**Computed density of states near the Fermi level and density of crystals of space group Pm**

The table below lists the density of states near the Fermi level and density of 11 crystals of space group Pm, all calculated with PBE in VASP 6.6.1.

| crystal | DOS within 0.2 eV of the Fermi level (states/eV per atom) | density (g/cm³) |
|---|---|---|
| NbW2CN2 | 0.356 | 12.261 |
| Ni3Pd3Sn2 | 0.553 | 10.256 |
| Co2PdPtSi4 | 0.293 | 8.181 |
| NiPd3Si2Ge2 | 0.319 | 7.929 |
| Ni3IrSi4 | 0.275 | 7.739 |
| Zr3TaSi2Ge2 | 0.429 | 7.684 |
| HfNb3Si4 | 0.525 | 7.432 |
| Nb2Mo2Se5S | 0.429 | 6.842 |
| TiTaTe2Se2 | 0.542 | 6.508 |
| Ti3PtSi4 | 0.639 | 6.271 |
| Si5C3 | 0.136 | 2.853 |

If we set the density of states near the Fermi level against the density, no clear pattern emerges for these crystals. The highest density of states near the Fermi level in the table belongs to Ti3PtSi4, at 0.639 states/eV per atom, and the lowest to Si5C3, at 0.136 states/eV per atom.